# Calculated Debye temperature and band gap of crystals that contain silver

This table gives the Debye temperature and band gap of 11 crystals that contain silver. The values come from PBEsol calculations run in Quantum ESPRESSO 7.5. The mean atomic mass was taken from the formula, not from the calculations.

```
crystal                   elastic Debye temperature (K)  band gap (eV)  mean atomic mass (u)
InTlAg2I4 (I422)                                 123.81           0.74                   130
Cs2AgBiI4Br2 (I4/mmm)                            127.78           0.73                   125
Y3Ag2Ir (P-3m1)                                  244.35           0.00                   112
CuAg3I4 (P-43m)                                  125.72           1.05                   112
AgPtMo6 (Pm-3)                                   358.82           0.00                   110
YInAg2 (Heusler)                                 224.05           0.00                   105
Sc3Ag2Ir (P-3m1)                                 272.84           0.00                    90
Li2AgI3 (Cmc2_1)                                 113.48           3.00                    84
Ag2S (antifluorite)                              151.67           0.00                    83
AgWO3 (cubic perovskite)                         369.93           0.00                    68
Li2AlAg (F-43m)                                  369.61           0.00                    37
```

The Debye temperature and the band gap tend to move in opposite directions. Where the Debye temperature is higher, the band gap is mostly smaller. CuAg3I4 and InTlAg2I4 go against this tendency. CuAg3I4 has the higher Debye temperature of the two (125.72 K against 123.81 K). Yet its band gap is larger (1.05 eV against 0.74 eV). The highest Debye temperature in the table belongs to AgWO3, at 369.93 K. The lowest belongs to Li2AgI3, at 113.48 K.

Band gaps calculated with PBEsol are usually smaller than measured ones.